Worked example with crystals that contain cadmium: band gap, effective hole mass and effective electron mass

The table below lists the band gap, effective hole mass and effective electron mass of 19 crystals that contain cadmium, all calculated with PBEsol in VASP 6.6.1.

| crystal | structure | band gap (eV) | hole mass (mₑ) | electron mass (mₑ) |
|---|---|---|---|---|
| HfCd4SiO8 | P2/m | 1.1 | 2.512 | 0.210 |
| K4CdAsP | R3m | 0.7 | 2.003 | 0.245 |
| CdGeO3 | R-3c | 1.1 | 1.909 | 0.177 |
| CdAl2O4 | Cmcm | 2.6 | 1.465 | 0.294 |
| Mg3CdO4 | Amm2 | 1.7 | 1.244 | 0.304 |
| Cd4SiS6 | Cc | 1.4 | 1.135 | 0.184 |
| Mg3CdH5F3 | Amm2 | 2.6 | 0.961 | 0.484 |
| K2ZnCdO3 | P2_1 | 1.0 | 0.711 | 0.213 |
| CdGePbSe4 | I-4 | 1.3 | 0.670 | 0.692 |
| CaZnCdO3 | P3m1 | 0.6 | 0.607 | 0.202 |
| Zn2CdSnO4 | Imm2 | 0.7 | 0.390 | 0.598 |
| Cd3Cu2P10 | R3m | 0.9 | 0.312 | 0.223 |
| ZnBeCdSe3 | P3m1 | 1.1 | 0.303 | 0.113 |
| Mg4Zn3CdTe8 | R3m | 1.3 | 0.257 | 0.110 |
| Mg3ZnCd4Te8 | I-4m2 | 1.2 | 0.237 | 0.103 |
| MnCdS2 | R3m | 0.3 | 0.231 | 0.083 |
| Zn3Cd2Te5 | R3m | 0.8 | 0.187 | 0.071 |
| ZnCd3Se4 | P3m1 | 0.6 | 0.171 | 0.060 |
| Cd8TeSe4S3 | R3m | 0.4 | 0.170 | 0.060 |

- Compare HfCd4SiO8 and K2ZnCdO3: their effective electron mass is nearly the same (0.210 mₑ and 0.213 mₑ), but their effective hole mass differs clearly (2.512 mₑ and 0.711 mₑ).
- As a general pattern, the effective hole mass tends to be larger where the effective electron mass is larger. Some crystals may not follow it.
- Looking closely, CdGePbSe4 and HfCd4SiO8 do not fit the pattern. The effective electron mass is 0.692 mₑ for CdGePbSe4 and 0.210 mₑ for HfCd4SiO8, while the effective hole mass is 0.670 mₑ for CdGePbSe4 and 2.512 mₑ for HfCd4SiO8, so the effective hole mass of CdGePbSe4 is smaller.
- The 4 crystals that contain tellurium have a mean effective electron mass of 0.086 mₑ. For the others, the mean is 0.272 mₑ.

A general point about PBEsol: its band gaps are usually smaller than those found in measurements.